This page collects formation energy and transverse speed of sound for 16 crystals of four elements. All values come from PET-OMat-S calculations in UPET 0.3.1.

| crystal | formation energy (eV/atom) | transverse speed of sound (km/s) |
|---|---|---|
| TiMoSi3Ge (Amm2) | -0.3628 | 4.30 |
| Ta2Nb2CN3 (P3m1) | -0.9606 | 4.20 |
| YSc2In2N5 (I4mm) | -0.9813 | 4.10 |
| Zr2Hf4C5N (Pm) | -1.1573 | 3.99 |
| Hf2Nb3C2N3 (C2/m) | -1.0987 | 3.69 |
| Zr3HfAl2C2 (P3m1) | -0.7116 | 3.68 |
| HfWMo2N2 (P4mm) | -0.6255 | 3.27 |
| Al3CuAs2S2 (P-4m2) | -0.6157 | 3.26 |
| La3Fe4Ru4B6 (Fmm2) | -0.3422 | 2.85 |
| CaMgAsCl (Pmm2) | -1.3053 | 2.80 |
| Ta5NbPtIr (Pmm2) | -0.4593 | 2.44 |
| CaY2TeSe3 (Pm) | -1.8159 | 2.33 |
| Zn2Cd2SeS3 (Fmm2) | -0.6967 | 2.26 |
| MnAlNiAu (Pmmm) | -0.2765 | 2.21 |
| CaCdSeS (Pmm2) | -1.2106 | 1.53 |
| CuAgSnBi (Pmm2) | 0.0795 | 1.18 |

The table places CuAgSnBi at one end of the formation energy range, with 0.0795 eV/atom, and CaY2TeSe3 at the other, with -1.8159 eV/atom. Across the table, formation energy and transverse speed of sound vary without a clear pattern between them.